**Calculated volume per atom and lattice parameter c for crystals of space group I-42d that contain tellurium**

This table covers 7 crystals of space group I-42d that contain tellurium. Their volume per atom and lattice parameter c were calculated in UPET at the PET-OMAD-S level.

| crystal | volume per atom (Å³) | c (Å) |
|---|---|---|
| MgHgTe2 | 33.95 | 13.0513 |
| MgCdTe2 | 33.77 | 12.9420 |
| AgInTe2 | 33.16 | 12.7699 |
| LiInTe2 | 32.39 | 12.6018 |
| ZnCdTe2 | 30.96 | 12.4824 |
| TlCuTe2 | 30.77 | 12.5799 |
| InCuTe2 | 29.75 | 12.4168 |

In this set, the lattice parameter c is largest for MgHgTe2 (13.0513 Å) and smallest for InCuTe2 (12.4168 Å). Crystals with a larger volume per atom tend to have a larger lattice parameter c as well. Despite a volume per atom of 30.96 Å³, larger than the 30.77 Å³ of TlCuTe2, ZnCdTe2 has a lattice parameter c of 12.4824 Å, which is smaller than the 12.5799 Å of TlCuTe2.